## Maximum atomic spin moment and gap between filled and empty levels for a set of point defects in crystals that contain oxygen

Shown below are 8 point defects in crystals that contain oxygen with their maximum atomic spin moment and gap between filled and empty levels. All values were calculated with HSE06 using Quantum ESPRESSO. All structures used here had previously been relaxed with PBEsol.

```
crystal    crystal structure                                            defect  max. spin moment of an atom (μB)  gap between filled and empty levels (eV)
TiSiO4                 F-43m                        Al-doped, cell of 24 atoms                               0.1                                       0.0
CsIO3                    R3m  25% Si, −1.6% biaxial strain in the (0001) plane                               0.3                                       0.1
SiO2                  P3_221                                           16.7% B                               0.3                                       0.9
SrO                rock salt                                            25% Ag                               0.3                                       0.0
ZrHfO4                 P-4m2   25% Ta, +1.2% biaxial strain in the (001) plane                               0.4                                       0.7
Ca6PtO8                Fm-3m                 Li interstitial, cell of 31 atoms                               0.5                                       2.0
Cs6CuAuO2              P-6m2        Cs vacancy (site 2 of 2), cell of 29 atoms                               0.5                                       1.8
Zr2N2O                  Immm      10% V, +3% biaxial strain in the (100) plane                               0.7                                       2.6
```

There is a tendency for a larger maximum atomic spin moment to go with a larger gap between filled and empty levels. One counterexample is ZrHfO4 with 25% Ta, whose maximum atomic spin moment of 0.4 μB is larger than that of SiO2 with 16.7% B (0.3 μB), although its gap between filled and empty levels, 0.7 eV, is smaller than the 0.9 eV of SiO2 with 16.7% B.